Table of maximum atomic spin moment and maximum atomic orbital moment for crystals of three elements

This table holds maximum atomic spin moment and maximum atomic orbital moment for 14 crystals of three elements. The values come from r2SCAN+SOC calculations in VASP. The structures were relaxed beforehand with r2SCAN. The column for mean atomic mass is derived from the formula alone.

```
crystal                   max. spin moment of an atom (μB)  max. orbital moment of an atom (μB)  mean atomic mass (u)
MgTiPt2 (P4/mmm)                                     0.504                                0.011                115.58
ZnCuO2 (P4/nmm)                                      0.613                                0.041                 40.23
TiAlCu2 (P4/mmm)                                     0.703                                0.009                 50.49
TiGaO3 (R3c)                                         0.892                                0.032                 33.12
MgVN2 (P6_3/mmc)                                     0.921                                0.005                 25.82
SrVO3 (cubic perovskite)                             1.014                                0.021                 37.31
SrRuO3 (I4/mcm)                                      1.424                                0.036                 47.34
TiSnH6 (Fm-3m)                                       1.468                                0.065                 21.58
V3GeS8 (Immm)                                        1.536                                0.023                 40.16
Fe2CoGe (F-43m)                                      2.814                                0.046                 60.81
ZnFeCo2 (Heusler)                                    2.841                                0.070                 59.77
Fe2PtSn (F-43m)                                      3.101                                0.043                106.37
FeCo2Pb (Heusler)                                    3.161                                0.063                 95.23
Cr2Pd3Pt5 (Pm)                                       3.350                                0.101                139.87
```

Crystals with a larger maximum atomic orbital moment mostly have a larger maximum atomic spin moment. One exception: ZnCuO2 has a larger maximum atomic orbital moment than SrVO3 (0.041 μB against 0.021 μB), while its maximum atomic spin moment is smaller (0.613 μB against 1.014 μB). The tendency also fails for TiSnH6 and Fe2PtSn. Although the maximum atomic orbital moment of TiSnH6 is larger (0.065 μB against 0.043 μB), its maximum atomic spin moment is smaller (1.468 μB against 3.101 μB for Fe2PtSn). The maximum atomic orbital moment averages 0.016 μB over the 3 crystals that contain vanadium and 0.047 μB over all others. The largest maximum atomic orbital moment belongs to Cr2Pd3Pt5, the smallest to MgVN2.